Poisson's ratio and elastic constant C44 of crystals of space group R3m

We ran MACE-MPA-0 calculations in MACE for 10 crystals of space group R3m. The table shows the resulting Poisson's ratio and elastic constant C44.

| crystal | Poisson's ratio | C44 (GPa) |
|---|---|---|
| BiSb7 | 0.320 | 16 |
| Al4Ga3As3P4 | 0.294 | 36 |
| Zn5SeS4 | 0.305 | 26 |
| Ga5As2P3 | 0.274 | 36 |
| LaLuBiSb | 0.261 | 42 |
| Cu2BiCl | 0.388 | 11 |
| CuGeBiSe | 0.357 | 10 |
| Sc4ZnCdO8 | 0.310 | 31 |
| Zn2Cd2HgS5 | 0.347 | 16 |
| AlInSbN | 0.352 | 28 |

Compare the Poisson's ratio and elastic constant C44 columns. Mostly, where the Poisson's ratio is higher, the elastic constant C44 is lower. The trend is not strict. For AlInSbN the Poisson's ratio is 0.352, for BiSb7 it is 0.320. So AlInSbN has the higher Poisson's ratio. But the elastic constant C44 of AlInSbN (28 GPa) is higher than that of BiSb7 (16 GPa). CuGeBiSe and AlInSbN have almost the same Poisson's ratio, 0.357 and 0.352. Their elastic constant C44 differs clearly: 10 GPa for CuGeBiSe, 28 GPa for AlInSbN. Cu2BiCl has the highest Poisson's ratio in the table, with 0.388. LaLuBiSb has the lowest Poisson's ratio, with 0.261.